Ran 18 crystals that contain tellurium in VASP with HSE06+D3(BJ). The table lists the resulting band gaps. Crystal structures: relaxed with PBE first. The values here were calculated on those. Not computed: mean atomic mass. It is fixed by the formula.

| crystal | structure | mean atomic mass (u) | band gap (eV) |
|---|---|---|---|
| Mg2TeS | P-6m2 | 52 | 1.78 |
| Mg6Te3SeS2 | P-62m | 56 | 1.81 |
| Zn8TeSe2S5 | Pm | 61 | 1.86 |
| La2TeSO2 | Aem2 | 78 | 0.63 |
| RbK3Te4Se | R3m | 88 | 1.25 |
| Zn4Te3Se | R3m | 90 | 1.55 |
| LiInTe2 | I4/mcm | 94 | 1.14 |
| Cd5Te2SeS2 | I-4m2 | 96 | 1.23 |
| Sb4Te3S3 | C2/m | 97 | 0.65 |
| NaInTe2 | I4/mcm | 98 | 1.35 |
| ZnGa2Te4 | I-42m | 102 | 1.21 |
| ZnGa2Te4 | I-4 | 102 | 1.79 |
| ZnGa2Te4 | Aem2 | 102 | 1.50 |
| KInTe2 | I4/mcm | 102 | 1.78 |
| AlInTe3 | P6_3/mmc | 105 | 0.00 |
| Be2CdHgTe4 | P3m1 | 105 | 1.47 |
| SrTe | rock salt | 108 | 2.53 |
| RbInTe2 | I4/mcm | 114 | 1.92 |

For band gap, SrTe is at the top with 2.53 eV and AlInTe3 at the bottom with 0.00 eV. In this table, band gap does not track mean atomic mass in any visible way. Group trend for band gap: LiInTe2 1.14 eV, NaInTe2 1.35 eV, KInTe2 1.78 eV, RbInTe2 1.92 eV. It rises at every step.